The following 12 films with (001) faces that contain arsenic were calculated with PBEsol in Quantum ESPRESSO 7.5, and the table reports their work function and mean nearest-neighbour distance.

```
crystal,crystal structure,film,work function (eV),mean nearest-neighbour distance (Å)
Nb3W3Si8As4(001),–,"12 Å, As at the surface",4.76,2.613
MoGeAs(001),–,"8 Å, As at the surface",4.81,2.683
PdAs2(001),Pa-3,12.0 Å,4.97,2.440
MoAs(001),Pnma,12.8 Å,4.66,2.521
Co4AsP3(001),–,"11 Å, As at the surface",4.85,2.187
TaAs2(001),C2/m,13.5 Å,5.03,2.567
MnAs(001),Pnma,8.9 Å,4.73,2.364
AlAs(001),rock salt,10.5 Å,4.90,2.557
NiAs2(001),Pnnm,8.8 Å,4.87,2.277
Sr4AuAsC2(001),–,"10 Å, As at the surface",2.77,2.471
SnAs(001),rock salt,17.1 Å,4.39,2.810
LiCoAs(001),P4/nmm,12.1 Å,2.97,2.436
```

The largest work function in the table belongs to TaAs2(001) (5.03 eV), and the smallest to Sr4AuAsC2(001) (2.77 eV). Within this table, knowing the mean nearest-neighbour distance of a crystal gives little indication of its work function. With mean nearest-neighbour distances of 2.440 Å and 2.436 Å, PdAs2(001) and LiCoAs(001) are nearly alike in this respect, but their work functions, 4.97 eV and 2.97 eV, are clearly apart.